# Table of density and volume per atom for crystals of space group P4mm

The following table holds calculated density and volume per atom for 9 crystals of space group P4mm. The calculations used PBEsol and were run in SIESTA 5.4.2. The mean atomic mass requires no calculation of the crystal. It follows from the formula alone.

```
crystal     density (g/cm³)  volume per atom (Å³)  mean atomic mass (u)
CoAg                   10.2                13.622                 83.40
Ta3W3N4                16.6                11.535                115.04
In2BiSb                 8.1                28.839                140.09
LaB5C                   5.0                 9.811                 29.28
InAg                    9.1                20.224                111.34
BaPd2SbP                7.4                22.471                100.58
ScZrCu2Si4              5.1                15.152                 46.95
Ca2In2SbAs              5.0                28.123                 84.41
KNbO3                   4.7                12.805                 36.00
```

The highest density in the table belongs to Ta3W3N4, the lowest density to KNbO3. As a tendency, the mean atomic mass is higher in those crystals whose density is higher. CoAg and In2BiSb go against this tendency: CoAg has the higher density of the two (10.2 g/cm³ against 8.1 g/cm³), yet its mean atomic mass, 83.40 u, is lower than that of In2BiSb, 140.09 u. That In2BiSb is less dense than CoAg although its atoms are heavier is explained by the space they occupy. Each atom of In2BiSb takes 28.839 Å³, each atom of CoAg only 13.622 Å³.